The table holds band gap and ionisation energy for 10 films that contain arsenic. The values come from WC calculations run in GPAW. The crystal structures were relaxed beforehand with r2SCAN.

<table>
<tr><th>crystal</th><th>crystal structure</th><th>film</th><th>band gap (eV)</th><th>ionisation energy (eV)</th></tr>
<tr><td>AlInAsP(100)</td><td>Pmn2_1</td><td>10.2 Å</td><td>1.1</td><td>5.345</td></tr>
<tr><td>Tl3AsSe2S(010)</td><td>Cm</td><td>4.8 Å</td><td>1.9</td><td>4.438</td></tr>
<tr><td>B3SbAs2(11-20)</td><td>P3m1</td><td>7.0 Å</td><td>0.4</td><td>4.949</td></tr>
<tr><td>CaBe2As2(11-20)</td><td>P-3m1</td><td>7.7 Å</td><td>1.5</td><td>4.120</td></tr>
<tr><td>B3AsP2(11-20)</td><td>P3m1</td><td>6.5 Å</td><td>0.6</td><td>5.458</td></tr>
<tr><td>BeSiAs2(110)</td><td>I-42d</td><td>11.3 Å</td><td>0.4</td><td>5.194</td></tr>
<tr><td>GaIn2SbAs2(010)</td><td>Imm2</td><td>6.4 Å</td><td>0.2</td><td>4.555</td></tr>
<tr><td>Al3AsPN(11-20)</td><td>P3m1</td><td>3.7 Å</td><td>1.7</td><td>5.559</td></tr>
<tr><td>CdPbAsP(010)</td><td>Cc</td><td>12.9 Å</td><td>0.3</td><td>4.868</td></tr>
<tr><td>LuZnCuAs2(11-20)</td><td>P3m1</td><td>8.1 Å</td><td>0.5</td><td>4.109</td></tr>
</table>

Band gap does not follow ionisation energy in any clear way across these crystals. The 4 crystals that contain phosphorus have a mean ionisation energy of 5.308 eV, the others one of 4.561 eV. Of all entries, Al3AsPN(11-20) has the highest ionisation energy, at 5.559 eV, and LuZnCuAs2(11-20) the lowest, at 4.109 eV.